### Effective electron mass, elastic constant C11, transverse speed of sound and longitudinal speed of sound for crystals of space group R-3m

Calculated values of effective electron mass, elastic constant C11, transverse speed of sound and longitudinal speed of sound follow for 11 crystals of space group R-3m. Method: PBE. Program: unnamed code.

| crystal | electron mass (mₑ) | C11 (GPa) | transverse speed of sound (km/s) | longitudinal speed of sound (km/s) |
|---|---|---|---|---|
| KBiTe2 | 0.146 | 47.9 | 1.6 | 2.823 |
| AgHF2 | 0.578 | 41.2 | 1.1 | 3.268 |
| ZrSn3S8 | 0.478 | 71.4 | 2.4 | 4.089 |
| KBiO2 | 0.352 | 135.2 | 2.4 | 4.241 |
| KSbS2 | 0.248 | 77.2 | 2.6 | 4.514 |
| Sc3In2N5 | 0.622 | 367.1 | 4.3 | 7.414 |
| SiGe3Sn2N8 | 0.154 | 416.7 | 4.4 | 7.589 |
| Sc4InN5 | 0.387 | 389.4 | 5.0 | 8.408 |
| Si2Ge3SnN8 | 0.334 | 478.1 | 5.3 | 8.739 |
| Si3Ge3N8 | 0.330 | 563.5 | 6.2 | 9.961 |
| ScAlN2 | 0.363 | 450.4 | 6.0 | 10.006 |

The smallest effective electron mass is that of KBiTe2, 0.146 mₑ. The largest is that of Sc3In2N5, 0.622 mₑ. No clear pattern links the elastic constant C11 to the effective electron mass among these crystals. Mean effective electron mass: 0.249 mₑ for the 3 crystals that contain potassium, 0.406 mₑ for the rest.